**Table of maximum gap near the Fermi level and maximum atomic spin moment for point defects in crystals that contain silicon**

The table lists the maximum gap near the Fermi level and maximum atomic spin moment of 7 point defects in crystals that contain silicon, calculated with LDA in CP2K 2026.2. The geometries come from an earlier relaxation with PBEsol.

```
crystal    crystal structure                                               defect  max. gap near the Fermi level (eV)  max. spin moment of an atom (μB)
Si3Ge3N8                 P-6           N vacancy (next to 3 Si), cell of 27 atoms                               2.141                             0.243
SiO2                      C2                            H-doped, cell of 24 atoms                               2.835                             0.769
Ge2SiN4                   Cc                           In-doped, cell of 28 atoms                               2.328                             0.182
Si5GeN8                  I-4  N vacancy (next to 1 Ge and 2 Si), cell of 27 atoms                               1.241                             0.384
Mg2SiGeN4                 Pc           Mg vacancy (site 1 of 2), cell of 31 atoms                               2.908                             0.453
SiGeO4                C222_1                           Al-doped, cell of 24 atoms                               4.317                             0.185
Si3N4                 P6_3/m                            C-doped, cell of 28 atoms                               2.970                             0.704
```

With 4.317 eV, Al-doped SiGeO4 has the largest maximum gap near the Fermi level of all, while the maximum gap near the Fermi level of the N vacancy in Si5GeN8, 1.241 eV, is the smallest in the table. The table shows no clear relation between maximum gap near the Fermi level and maximum atomic spin moment.